# Results for crystals that contain strontium: formation energy, volume per atom and density

The formation energy, volume per atom and density shown here for 11 crystals that contain strontium come from PET-OMAD-S calculations run in UPET. The mean atomic mass column comes straight from the chemical formula, not from the calculations.

<table>
<tr><th>crystal</th><th>structure</th><th>formation energy (eV/atom)</th><th>volume per atom (Å³)</th><th>density (g/cm³)</th><th>mean atomic mass (u)</th></tr>
<tr><td>BaSrBi6</td><td>P4/mmm</td><td>-0.5206</td><td>31.652</td><td>9.70</td><td>184.9</td></tr>
<tr><td>SrHfSb2Te2</td><td>P4mm</td><td>-0.7838</td><td>27.494</td><td>7.70</td><td>127.5</td></tr>
<tr><td>SrZnPdGe2</td><td>I-4m2</td><td>-0.5933</td><td>19.256</td><td>6.98</td><td>80.9</td></tr>
<tr><td>BaSrHgAs2</td><td>P3m1</td><td>-0.8045</td><td>29.799</td><td>6.41</td><td>115.1</td></tr>
<tr><td>Sr3Al6In2CdSb3</td><td>P31m</td><td>-0.1843</td><td>27.269</td><td>4.60</td><td>75.5</td></tr>
<tr><td>SrMg3Se4</td><td>Pm-3m</td><td>-1.3402</td><td>23.203</td><td>4.26</td><td>59.6</td></tr>
<tr><td>Ba3SrSi8</td><td>Cmmm</td><td>-0.3901</td><td>23.957</td><td>4.18</td><td>60.4</td></tr>
<tr><td>SrTi2SnS6</td><td>P4/mmm</td><td>-1.1643</td><td>20.754</td><td>3.96</td><td>49.4</td></tr>
<tr><td>SrMg2N2</td><td>P-3m1</td><td>-0.8108</td><td>14.245</td><td>3.83</td><td>32.8</td></tr>
<tr><td>SrSiP</td><td>R3</td><td>-0.5045</td><td>22.646</td><td>3.59</td><td>48.9</td></tr>
<tr><td>SrMgSi</td><td>P4/nmm</td><td>-0.4316</td><td>25.067</td><td>3.09</td><td>46.7</td></tr>
</table>

Among these, BaSrBi6 has the largest volume per atom (31.652 Å³) and SrMg2N2 has the smallest volume per atom (14.245 Å³). In most cases, the crystals with a higher mean atomic mass also show a larger volume per atom. Not every pair fits. The mean atomic mass of SrZnPdGe2 is higher than that of SrMgSi (80.9 u against 46.7 u), and still the volume per atom of SrZnPdGe2 is smaller (19.256 Å³ against 25.067 Å³). The mean volume per atom is 28.469 Å³ across the 3 crystals that contain barium, compared with 22.492 Å³ across the others.